This table gives calculated formation energy, volume per atom and minimum optical phonon frequency for 17 crystals of space group R3m. The calculations used MACE-MPA-0 and were run in MACE. Values of the mean atomic mass come from the chemical formula alone and are not outputs of the calculations.

```
crystal       formation energy (eV/atom)  volume per atom (Å³)  mean atomic mass (u)  min. optical phonon at Γ (cm⁻¹)
InB4Sb4As                          0.318                 20.63                    72                             25.3
CoNiSi2Bi2                         0.148                 18.59                    99                             47.1
ZnO                               -1.571                 12.42                    41                             57.4
Co2PdRu2Si10                      -0.337                 14.48                    47                             44.9
CsAlBr2Cl2                        -1.298                 31.04                    65                           -253.1
HfWGeC                            -0.387                 14.56                   112                             86.9
SrNb3O6                           -2.260                 12.84                    46                             41.5
CoNiRu2Si8                        -0.359                 14.16                    45                             56.1
ZnCdO2                            -1.309                 14.57                    52                             62.9
ZnCuTeS                           -0.380                 23.10                    72                             52.2
Li4HgRh2Pb                        -0.269                 16.30                    80                             43.4
YScGa2N4                          -0.844                 11.38                    41                           -137.6
Y2Pt2BiSb                         -1.133                 24.69                   150                             57.6
GaAgSO                            -0.643                 14.75                    56                            -72.6
Al2Ga3As2N3                       -0.368                 15.39                    45                             40.9
MgSnN2                            -0.295                 14.62                    43                            119.7
CaSbCN                            -0.259                 21.91                    47                             87.8
```

For the crystals listed, the formation energy varies without any clear dependence on the minimum optical phonon frequency. Of the crystals listed, MgSnN2 has the highest minimum optical phonon frequency, at 119.7 cm⁻¹, and CsAlBr2Cl2 has the lowest, at -253.1 cm⁻¹. Although the minimum optical phonon frequency of SrNb3O6 (41.5 cm⁻¹) is close to that of Al2Ga3As2N3 (40.9 cm⁻¹), the two crystals differ markedly in formation energy, with -2.260 eV/atom and -0.368 eV/atom.

By convention, imaginary phonon frequencies are listed in the table as negative numbers. A structure with such a frequency is not stable in this form. From calculations alone, it cannot be told whether all of these crystals can be made, and a number of them exist only on paper.